# A table of maximum shift of a host atom and defect formation energy for hydrogen interstitials

The 9 hydrogen interstitials in the following table are characterised by their maximum shift of a host atom and defect formation energy, each value being the result of a calculation with PBEsol in Quantum ESPRESSO.

\begin{tabular}{lrrrr}
\hline
crystal & crystal structure & defect & max. shift of a host atom (Å) & defect formation energy (eV) \\
\hline
AgW3 & Cu3Au type & H interstitial, cell of 33 atoms & 0.1 & -0.13 \\
Pt & fcc & H interstitial, cell of 28 atoms & 0.0 & 0.46 \\
Cr & bcc & H interstitial, cell of 33 atoms & 0.1 & 0.49 \\
CoSi & P2\_13 & H interstitial, cell of 33 atoms & 0.1 & 0.71 \\
Sc2SnPbO6 & R3 & H interstitial, cell of 31 atoms & 0.5 & 0.90 \\
Mn3O4 & I4\_1/amd & H interstitial, cell of 29 atoms & 0.3 & 0.90 \\
PbTe & rock salt & H interstitial, cell of 33 atoms & 0.3 & 1.29 \\
Y2O3 & P-3m1 & H interstitial, cell of 31 atoms & 1.0 & 2.49 \\
Zr3HfO8 & I-42m & H interstitial, cell of 25 atoms & 0.5 & 2.63 \\
\hline
\end{tabular}

The defect formation energies range from −0.13 eV for the H interstitial in AgW3 up to 2.63 eV for the H interstitial in Zr3HfO8. The defect formation energy and the maximum shift of a host atom tend to go together: where the defect formation energy is higher, the maximum shift of a host atom is mostly larger as well. A departure from this tendency is seen for the H interstitial in PbTe and the H interstitial in Sc2SnPbO6. Of the two, the H interstitial in PbTe has the higher defect formation energy, 1.29 eV compared with 0.90 eV, whereas its maximum shift of a host atom, 0.3 Å, is smaller than the 0.5 Å of the H interstitial in Sc2SnPbO6. The 4 crystals that contain oxygen have a mean defect formation energy of 1.73 eV, whereas the others average 0.56 eV. All defects are taken to be neutral, with energies given for the exchange of atoms with the pure elements.